The table lists 14 point defects in crystals that contain carbon with their density of states near the Fermi level and substitution energy. All values come from PBEsol calculations run in GPAW.

\begin{tabular}{lrrrr}
\hline
crystal & crystal structure & defect & DOS within 0.4 eV of the Fermi level (states/eV per atom) & substitution energy (eV) \\
\hline
Si2GeSnC2 & P3m1 & N-doped, cell of 24 atoms & 0.112 & -0.666 \\
Ge7SnC4 & Cm & Al-doped, cell of 36 atoms & 0.115 & -1.004 \\
Si5C & I-4m2 & N-doped, cell of 30 atoms & 0.137 & -0.576 \\
TaWCN & Pmm2 & B-doped, cell of 32 atoms & 0.168 & 0.816 \\
Si4GeC & P3m1 & Bi-doped, cell of 24 atoms & 0.215 & 2.201 \\
CdSiTeC & P3m1 & Ga-doped, cell of 36 atoms & 0.252 & -0.341 \\
Zr2CN & R-3m & B-doped, cell of 28 atoms & 0.254 & 1.012 \\
Zr3HfCN3 & P3m1 & P-doped, cell of 32 atoms & 0.269 & 0.911 \\
TiTaC2 & R-3m & W-doped, cell of 28 atoms & 0.303 & 1.926 \\
TaNb2CN2 & P-6m2 & Mo-doped, cell of 24 atoms & 0.340 & 0.414 \\
Re2C & P6\_3/mmc & Ag-doped, cell of 24 atoms & 0.363 & 4.498 \\
TiTa3Al2C2 & P3m1 & Ge-doped, cell of 32 atoms & 0.376 & 5.206 \\
NbSiC2 & R3m & Bi-doped, cell of 28 atoms & 0.386 & 3.134 \\
CoCuBC & Amm2 & Ru-doped, cell of 32 atoms & 0.541 & 0.445 \\
\hline
\end{tabular}

In the table, Ge-doped TiTa3Al2C2 has the highest substitution energy. That value is 5.206 eV. At the other end sits Al-doped Ge7SnC4, with -1.004 eV. The substitution energy and the density of states near the Fermi level tend to move together. A higher substitution energy usually comes with a higher density of states near the Fermi level. There can be exceptions. Not every pair follows this. For Bi-doped Si4GeC, the substitution energy is 2.201 eV, above the 0.414 eV of Mo-doped TaNb2CN2. But the density of states near the Fermi level of Bi-doped Si4GeC is 0.215 states/eV per atom, which is lower than the 0.340 states/eV per atom of Mo-doped TaNb2CN2. We treat the defects as neutral. Each energy assumes the atoms come from or go to the pure elements.